### Computed maximum gap near the Fermi level, change in volume per atom and distance to the site's neighbours of selected point defects in crystals that contain caesium

For 11 point defects in crystals that contain caesium, the maximum gap near the Fermi level, change in volume per atom and distance to the site's neighbours given below were obtained from r2SCAN calculations performed in VASP.

| crystal | crystal structure | defect | max. gap near the Fermi level (eV) | change in volume (%) | mean distance to neighbours (Å) |
|---|---|---|---|---|---|
| CsH | CsCl type | Cl-doped, cell of 32 atoms | 3.2 | 2.710 | 3.4250 |
| Cs2Al2As2O7 | Imm2 | N-doped, cell of 26 atoms | 2.1 | 1.354 | 1.8338 |
| CsLaS2 | R-3m | As-doped, cell of 28 atoms | 1.4 | 1.163 | 3.0665 |
| CsMgCl3 | P6_3/mmc | Br-doped, cell of 30 atoms | 5.9 | 1.078 | 2.6654 |
| CsCdF3 | cubic perovskite | Ba-doped, cell of 40 atoms | 4.0 | 0.932 | 2.9495 |
| CsNiCl3 | P6_3/mmc | 25% Cu | 2.4 | 0.674 | 2.4602 |
| CsAu | CsCl type | Cu-doped, cell of 32 atoms | 1.1 | 0.068 | 3.7229 |
| CsYCdSe3 | Cmcm | 16.7% Al | 2.7 | -0.329 | 2.3964 |
| CsRbIBr | P4/mmm | Cl-doped, cell of 32 atoms | 4.4 | -0.580 | 3.6269 |
| CsMnI3 | P6_3/mmc | K-doped, cell of 30 atoms | 2.8 | -1.107 | 4.1545 |
| Cs2Te3 | Cmc2_1 | 12.5% Ba | 0.6 | -4.002 | 3.7160 |

The smallest maximum gap near the Fermi level in the table is that of Cs2Te3 with 12.5% Ba (0.6 eV), and the largest maximum gap near the Fermi level is that of Br-doped CsMgCl3 (5.9 eV). The table reveals no consistent connection between change in volume per atom and maximum gap near the Fermi level.